## Summary of mean nearest-neighbour distance and surface energy in films with (100) faces that contain silicon

Below are 9 films with (100) faces that contain silicon with their mean nearest-neighbour distance and surface energy, all computed at the MACE-MPA-0 level using MACE 0.3.16.

```
crystal       crystal structure    film  mean nearest-neighbour distance (Å)  surface energy (J/m²)
HfSi(100)                  Pnma  13.6 Å                               2.5435                    2.3
WMoSi4(100)                Cmmm   9.0 Å                               2.5401                    2.1
HfTiSi2(100)             Pmn2_1   5.5 Å                               2.4978                    1.9
VMnSi4(100)                C2/m  15.1 Å                               2.4511                    1.5
PdPtSi2(100)             Pmn2_1   5.4 Å                               2.4156                    1.4
CoNiSi4(100)               C2/m  18.5 Å                               2.3056                    1.3
NiSi(100)                  Pnma  12.7 Å                               2.2888                    2.0
SiO2(100)                rutile  14.7 Å                               1.7626                    1.0
SiGeO4(100)                P2_1   4.4 Å                               1.6617                    0.5
```

Crystals with a larger mean nearest-neighbour distance tend to have a higher surface energy as well. Compare VMnSi4(100) and NiSi(100): VMnSi4(100) has the larger mean nearest-neighbour distance, 2.4511 Å against 2.2888 Å, yet its surface energy of 1.5 J/m² is lower than the 2.0 J/m² found for NiSi(100).